The values in this table are calculated substitution energy, density of states near the Fermi level and change in volume per atom for 16 gallium-doped crystals, obtained with PBEsol as implemented in GPAW.

```
crystal     crystal structure                      defect  substitution energy (eV)  DOS within 0.4 eV of the Fermi level (states/eV per atom)  change in volume (%)
SrPd2Ge2               I4/mmm  Ga-doped, cell of 25 atoms                      0.01                                                      0.541                 0.180
Ge                    diamond  Ga-doped, cell of 32 atoms                      0.14                                                      0.144                -0.043
Co2NiRuSi8             P4/mmm  Ga-doped, cell of 24 atoms                      2.41                                                      0.276                 4.179
NiSiAs           half-Heusler  Ga-doped, cell of 24 atoms                     -0.37                                                      0.528                 0.301
Si3GeC2                  Pmm2  Ga-doped, cell of 24 atoms                     -0.30                                                      0.109                 1.159
CoSi2                fluorite  Ga-doped, cell of 24 atoms                      0.83                                                      0.396                 1.141
MgAlB4                   Immm  Ga-doped, cell of 24 atoms                      1.33                                                      0.151                 1.217
NaLi6Sc                  R-3m  Ga-doped, cell of 32 atoms                     -1.58                                                      0.731                -1.559
Si2GeC                   Pmm2  Ga-doped, cell of 32 atoms                     -0.31                                                      0.207                -0.739
Si4Ge2SnC3                R3m  Ga-doped, cell of 30 atoms                      0.23                                                      0.181                 0.004
RuSi                CsCl type  Ga-doped, cell of 32 atoms                      0.34                                                      0.153                 0.274
TaAlOs2               Heusler  Ga-doped, cell of 32 atoms                      0.84                                                      0.073                 0.078
Mo3Si                   Pm-3n  Ga-doped, cell of 32 atoms                      0.60                                                      0.483                 0.405
Ti10Si3Ge3              P-62m  Ga-doped, cell of 32 atoms                      0.91                                                      0.715                 0.535
Cd3GeS4                   R3m  Ga-doped, cell of 32 atoms                     -0.26                                                      0.102                -0.476
Si                   I4_1/amd  Ga-doped, cell of 32 atoms                      0.20                                                      0.370                 0.848
```

Ga-doped NaLi6Sc has the highest density of states near the Fermi level, 0.731 states/eV per atom, while Ga-doped TaAlOs2 has the lowest, 0.073 states/eV per atom. Here the density of states near the Fermi level shows no consistent relation to the substitution energy. Averaged over the 3 crystals that contain carbon, the density of states near the Fermi level is 0.166 states/eV per atom. For the rest it is 0.359 states/eV per atom.

Defect energies are for neutral defects, with atoms exchanged with the pure elements.